Results for elemental crystals: density and mean nearest-neighbour distance

The table lists 13 elemental crystals with their density and mean nearest-neighbour distance. We calculated these values with WC, using Quantum ESPRESSO 7.5.

```
crystal  structure  density (g/cm³)  mean nearest-neighbour distance (Å)
C          diamond              3.5                               1.5428
K              bcc              0.9                               4.4842
Nb             bcc              8.8                               2.8399
C             Ia-3              3.6                               1.4566
Ru             fcc             12.5                               2.6704
Pt             fcc             21.4                               2.7756
Pd             fcc             12.0                               2.7495
Be             hcp              1.9                               2.2110
Ti             fcc              4.8                               2.8706
Tc             hcp             11.5                               2.6926
Ge        P6_3/mmc              5.3                               2.4523
Pd        P6_3/mmc             12.0                               2.7419
Pd           Fd-3m             11.3                               2.6931
```

Knowing the density of a crystal here does not indicate its mean nearest-neighbour distance in any clear way.